Table of density of states near the Fermi level, surface energy and maximum atomic spin moment for films with (10-11) faces

The density of states near the Fermi level, surface energy and maximum atomic spin moment below were calculated for 6 films with (10-11) faces with PBEsol, using VASP 6.6.1.

```
crystal,crystal structure,film,DOS within 0.2 eV of the Fermi level (states/eV per atom),surface energy (J/m²),max. spin moment of an atom (μB)
FeNi(10-11),R-3m,6.4 Å,1.111,2.584,2.77
Ni2Pt(10-11),P-3m1,4.3 Å,1.780,2.409,0.83
AlGaFe3(10-11),R-3m,16.7 Å,0.759,2.063,2.18
Ni3Au2(10-11),R-3m,9.4 Å,1.401,1.503,0.74
Ni(10-11),hcp,3.7 Å,2.067,2.403,0.77
CoRh(10-11),R-3m,9.0 Å,1.468,2.505,1.78
```

FeNi(10-11) tops the table in maximum atomic spin moment with 2.77 μB, while Ni3Au2(10-11) is at the bottom with 0.74 μB. On the whole, the maximum atomic spin moment is larger where the surface energy is higher. Ni2Pt(10-11) and AlGaFe3(10-11) are an exception. With 2.409 J/m² against 2.063 J/m², Ni2Pt(10-11) has the higher surface energy, yet its maximum atomic spin moment of 0.83 μB is smaller than the 2.18 μB of AlGaFe3(10-11).